For this report I calculated the band gaps of 6 crystals of space group P2_1/c, using PBE+D3(BJ) in VASP, and the results are gathered in the table below. The mean atomic mass is fixed by the formula, so it is not one of the calculated results.

```
crystal  band gap (eV)  mean atomic mass (u)
H4C2O             5.45                  6.29
H3C2N             6.74                  6.84
H4C5              3.01                  7.12
H2C3Br            3.75                 19.66
SiS2              2.99                 30.74
Se                1.12                 78.97
```

On the whole, crystals with a higher mean atomic mass have a smaller band gap, although the pattern is not perfect. One exception concerns H3C2N and H4C2O. The mean atomic mass is higher for H3C2N (6.84 u) than for H4C2O (6.29 u), while the band gap of H3C2N, at 6.74 eV, is larger than that of H4C2O, at 5.45 eV.